Distance to the site's neighbours and change in volume per atom for a set of aluminium-doped crystals that contain nitrogen: calculated values

Listed below are 10 aluminium-doped crystals that contain nitrogen together with their distance to the site's neighbours and change in volume per atom. Each value is the result of a PET-OMat-S calculation performed in UPET.

<table>
<tr><th>crystal</th><th>crystal structure</th><th>defect</th><th>mean distance to neighbours (Å)</th><th>change in volume (%)</th></tr>
<tr><td>Sn3N4</td><td>P6_3/m</td><td>Al-doped, cell of 28 atoms</td><td>1.902</td><td>−2.396</td></tr>
<tr><td>BC2N</td><td>Pmm2</td><td>Al-doped, cell of 32 atoms</td><td>1.799</td><td>4.877</td></tr>
<tr><td>Si3Ge3N8</td><td>Cc</td><td>Al-doped, cell of 28 atoms</td><td>1.869</td><td>0.146</td></tr>
<tr><td>YSc2In2N5</td><td>R-3m</td><td>Al-doped, cell of 30 atoms</td><td>2.193</td><td>−2.343</td></tr>
<tr><td>SiGeSnN4</td><td>Imma</td><td>Al-doped, cell of 28 atoms</td><td>2.018</td><td>−0.069</td></tr>
<tr><td>YSc2N3</td><td>P-3m1</td><td>Al-doped, cell of 24 atoms</td><td>2.234</td><td>−1.741</td></tr>
<tr><td>Si3N4</td><td>P6_3/m</td><td>Al-doped, cell of 28 atoms</td><td>1.842</td><td>1.715</td></tr>
<tr><td>Si3GeSn2N8</td><td>C2</td><td>Al-doped, cell of 28 atoms</td><td>1.879</td><td>1.743</td></tr>
<tr><td>Hf3N4</td><td>Fd-3m</td><td>Al-doped, cell of 28 atoms</td><td>2.007</td><td>−1.512</td></tr>
<tr><td>ZnSiN2</td><td>R3m</td><td>Al-doped, cell of 28 atoms</td><td>1.802</td><td>0.308</td></tr>
</table>

Of the crystals in the table, Al-doped BC2N has the largest change in volume per atom at 4.877 %, and Al-doped Sn3N4 the smallest at −2.396 %. As a rule, the crystals whose distance to the site's neighbours is larger are those whose change in volume per atom is smaller. The tendency is not without exceptions. The tendency does not hold for Al-doped SiGeSnN4 and Al-doped Sn3N4: with 2.018 Å the distance to the site's neighbours of Al-doped SiGeSnN4 is larger than the 1.902 Å of Al-doped Sn3N4, while the change in volume per atom of Al-doped SiGeSnN4, −0.069 %, is larger than that of Al-doped Sn3N4, −2.396 %. Al-doped BC2N and Al-doped ZnSiN2 have nearly the same distance to the site's neighbours (1.799 Å and 1.802 Å), yet their changes in volume per atom differ clearly, at 4.877 % and 0.308 %.